Effective electron mass and band gap in a set of crystals that contain yttrium

What follows is a table of 13 crystals that contain yttrium with their effective electron mass and band gap. None of the values is measured. All were calculated at the mBJ level using VASP. For the structures themselves we relied on a previous relaxation with r2SCAN.

| crystal | structure | electron mass (mₑ) | band gap (eV) |
|---|---|---|---|
| Y2TaNbO8 | C2 | 3.266 | 4.45 |
| LuYSi2O7 | C2 | 1.971 | 7.05 |
| Y3Sc3Ta2O14 | C2 | 1.436 | 4.70 |
| Y2O3 | Ia-3 | 1.191 | 5.96 |
| YAlO3 | R-3c | 1.123 | 6.10 |
| LaYMgO4 | I4mm | 1.058 | 4.13 |
| LaYAu2O4 | P-6m2 | 0.693 | 3.34 |
| Y2Ge2O7 | C2/c | 0.601 | 6.24 |
| Y2Mg3P4 | P-43m | 0.510 | 2.02 |
| Y2Mg3As4 | P-43m | 0.499 | 1.85 |
| YScAlN3 | Amm2 | 0.445 | 1.30 |
| YGa2N3 | C2/c | 0.237 | 2.78 |
| YAlIn2N4 | Ama2 | 0.224 | 1.74 |

Of all the crystals listed, Y2TaNbO8 has the largest effective electron mass (3.266 mₑ) and YAlIn2N4 the smallest (0.224 mₑ). If we compare the effective electron mass with the band gap, we find that the two rise together for the most part. Y2TaNbO8 does not fit this tendency: its effective electron mass is larger than that of Y2Ge2O7 (3.266 mₑ against 0.601 mₑ), yet its band gap is smaller (4.45 eV against 6.24 eV).